## Crystals of four elements: calculated effective hole mass and band gap

We calculate the effective hole mass and band gap of 9 crystals of four elements with r2SCAN in the unnamed plane-wave code, and the table below gives the results. All structures have already been relaxed with PBEsol, and we use them as they are. The mean atomic mass does not come from the calculations: it follows from the formula.

```
crystal             hole mass (mₑ)  mean atomic mass (u)  band gap (eV)
SiSn2CO8 (P3m1)                3.7                    34            1.9
LaScAl2O6 (P4/nbm)             2.0                    33            3.3
Y2TaNbO8 (C2)                  1.8                    48            4.1
SrSc2ZrO6 (R32)                0.9                    36            3.7
SiGe4SnN8 (R3m)                0.7                    39            2.0
Sc3AlInN5 (Cm)                 0.6                    35            1.6
Sc3GaIn2N6 (P3m1)              0.6                    43            1.3
InCo4AuSe8 (F-43m)             0.5                    84            0.3
Ag2As2Se3S3 (Cm)               0.4                    70            0.5
```

As a tendency, the table pairs a larger effective hole mass with a larger band gap. SiSn2CO8 and SrSc2ZrO6 go against this tendency: SiSn2CO8 has the larger effective hole mass (3.7 mₑ against 0.9 mₑ), yet its band gap is smaller, 1.9 eV against 3.7 eV.

Ag2As2Se3S3 gives the smallest effective hole mass we find in this table, 0.4 mₑ, while SiSn2CO8 gives the largest effective hole mass, 3.7 mₑ. Averaged over the 4 crystals that contain oxygen, the effective hole mass is 2.1 mₑ, against 0.6 mₑ for the remaining crystals.